# Table of crystals with the cubic Laves structure: elastic constant C44 and lattice parameter a

Calculated elastic constant C44 and lattice parameter a are given for 10 crystals with the cubic Laves structure. The calculations were done with PET-OMat-S in UPET 0.3.1.

| crystal | C44 (GPa) | a (Å) |
|---|---|---|
| RbBi2 | 14 | 9.6983 |
| CsBi2 | 13 | 9.8342 |
| CaNi2 | 49 | 7.1715 |
| KBi2 | 14 | 9.5960 |
| NaBi2 | 11 | 9.4049 |
| HfFe2 | 75 | 6.9458 |
| Co2Mo | 126 | 6.5992 |
| CaGa2 | 38 | 7.9914 |
| CaAl2 | 52 | 8.0172 |
| In2Pb | 8 | 8.9173 |

Of all entries, the elastic constant C44 of Co2Mo is highest (126 GPa). That of In2Pb is lowest (8 GPa). The elastic constant C44 and the lattice parameter a tend to move in opposite directions. A higher elastic constant C44 is mostly found with a smaller lattice parameter a. RbBi2 is an exception. Its elastic constant C44 is higher than that of In2Pb (14 GPa against 8 GPa). Yet its lattice parameter a, 9.6983 Å, is larger than that of In2Pb, 8.9173 Å.